## Table of minimum direct gap, effective hole mass and effective electron mass for crystals that contain tin

The following table gives minimum direct gap, effective hole mass and effective electron mass for 9 crystals that contain tin, as calculated by VASP at the mBJ level. Input structures: relaxed with rev-vdW-DF2. Mean atomic mass is derived from the formula, not from the calculations.

| crystal | minimum direct gap (eV) | hole mass (mₑ) | electron mass (mₑ) | mean atomic mass (u) |
|---|---|---|---|---|
| GeSnS2 (P4mm) | 0.8 | 0.53 | 0.519 | 63.86 |
| GeSnS2 (Pma2) | 1.0 | 0.36 | 0.339 | 63.86 |
| SnS (Cmcm) | 1.1 | 0.15 | 0.232 | 75.38 |
| GeSn3O4 (C2/m) | 1.2 | 1.77 | 0.320 | 61.59 |
| ZrPtSnSe6 (R3) | 1.3 | 0.47 | 1.406 | 97.65 |
| ZnSnO2 (P4/nmm) | 1.5 | 0.96 | 0.374 | 54.02 |
| SrSnO2 (P4mm) | 1.6 | 0.71 | 0.602 | 59.58 |
| CdSnO2 (P4mm) | 1.7 | 0.89 | 0.464 | 65.78 |
| GeSnS4 (P-3m1) | 1.8 | 0.95 | 0.514 | 53.26 |

The data show a general tendency for mean atomic mass to fall as effective hole mass rises. GeSn3O4 and GeSnS4 do not follow this tendency. The effective hole mass of GeSn3O4 is larger (1.77 mₑ vs. 0.95 mₑ), yet its mean atomic mass is higher than that of GeSnS4 (61.59 u vs. 53.26 u). The largest effective hole mass in the table is that of GeSn3O4 (1.77 mₑ), the smallest that of SnS (0.15 mₑ). Crystals that contain oxygen (4 entries) have a mean effective hole mass of 1.08 mₑ, the others one of 0.49 mₑ.